For 11 crystals that contain selenium, we calculated the volume per atom, maximum zone-centre phonon frequency without LO shift, elastic constant C13 and minimum optical phonon frequency with MACE-MPA-0 in MACE, and the results are listed in the table.

```
crystal,structure,volume per atom (Å³),"max. phonon at Γ, no LO shift (cm⁻¹)",C13 (GPa),min. optical phonon at Γ (cm⁻¹)
ZnAlSeN,R3m,15.7,548.9,69.66,115
CsSe2O6,Fd-3m,13.9,480.6,52.46,-217
Mg5SeS4,R3m,24.1,398.9,36.23,42
Sb2SeO2,I4/mmm,17.5,384.7,43.63,-90
AlAuSe2,P3m1,25.5,375.2,47.96,21
MgZn5Se6,P3m1,24.3,301.8,32.04,29
Zn2Hg2SeS3,R3m,24.4,299.3,34.86,25
Al3GaSe6,R3,21.2,291.5,36.16,64
CoMo6Se8,R-3,20.3,271.9,34.33,-46
Mg4CdTe4Se,R-3m,26.0,256.2,29.03,30
SnPb4Se5,I4/mmm,29.7,162.3,16.44,-56
```

A higher elastic constant C13 usually goes with a higher maximum zone-centre phonon frequency without LO shift in this table. This is a tendency, and it has exceptions. The tendency does not hold everywhere. Take AlAuSe2 and Mg5SeS4: AlAuSe2 has the higher elastic constant C13, 47.96 GPa against 36.23 GPa, but its maximum zone-centre phonon frequency without LO shift of 375.2 cm⁻¹ is lower than the 398.9 cm⁻¹ of Mg5SeS4. The highest maximum zone-centre phonon frequency without LO shift in the table belongs to ZnAlSeN, at 548.9 cm⁻¹, and the lowest to SnPb4Se5, at 162.3 cm⁻¹.

The frequencies in the phonon table are real except for the negative ones, which mark imaginary frequencies. A single imaginary frequency is enough to show that the structure is not stable in this form.